# Crystals of space group P4/mbm: calculated mean nearest-neighbour distance and electronic permittivity

This table reports calculated mean nearest-neighbour distance and electronic permittivity for 8 crystals of space group P4/mbm. The calculations used PBEsol in VASP 6.6.1.

| crystal | mean nearest-neighbour distance (Å) | electronic relative permittivity |
|---|---|---|
| Cs2ClF | 3.01 | 2.695 |
| Cs2IF | 3.11 | 2.859 |
| SrHfO3 | 2.17 | 4.447 |
| NaSbO3 | 2.07 | 4.484 |
| Sr2ZrHfO6 | 2.17 | 4.563 |
| Sr2HfTiO6 | 2.11 | 5.326 |
| LiTaO3 | 2.05 | 5.463 |
| NaNbO3 | 2.08 | 6.264 |

The electronic permittivity of NaNbO3, 6.264, is the highest electronic permittivity in the set. At the other end lies Cs2ClF, with 2.695. The data show a tendency for the mean nearest-neighbour distance to be smaller in crystals whose electronic permittivity is higher. The tendency does not hold for Sr2HfTiO6 relative to NaSbO3: with 5.326 against 4.484, Sr2HfTiO6 has the higher electronic permittivity, but its mean nearest-neighbour distance of 2.11 Å is larger than that of NaSbO3, 2.07 Å.